Given below are bulk modulus, volume per atom and density of 10 crystals of two elements, as calculated with r2SCAN using VASP. The mean atomic mass is not a calculated result. It follows from the formula.

| crystal | structure | mean atomic mass (u) | bulk modulus (GPa) | volume per atom (Å³) | density (g/cm³) |
|---|---|---|---|---|---|
| Mg2Sn | antifluorite | 55.77 | 46.6 | 25.63 | 3.6 |
| InNi | CsCl type | 86.76 | 137.5 | 15.15 | 9.5 |
| TiAu | CsCl type | 122.42 | 147.1 | 17.30 | 11.7 |
| Si3Ge5 | Amm2 | 55.93 | 74.5 | 22.90 | 4.1 |
| MnS | R-3m | 43.50 | 82.8 | 17.23 | 4.2 |
| AlNi | Pmmn | 42.84 | 170.4 | 11.86 | 6.0 |
| InAs | zinc blende | 94.87 | 57.3 | 28.51 | 5.5 |
| YPb3 | Cu3Au type | 177.63 | 54.6 | 28.72 | 10.3 |
| CsBi2 | cubic Laves | 183.62 | 30.7 | 38.72 | 7.9 |
| FeSi | P2_13 | 41.97 | 245.0 | 10.68 | 6.5 |

A higher bulk modulus mostly goes with a smaller volume per atom here. Against this trend, the volume per atom of TiAu (17.30 Å³) is larger than that of InNi (15.15 Å³), even though the bulk modulus of TiAu (147.1 GPa) is higher than that of InNi (137.5 GPa).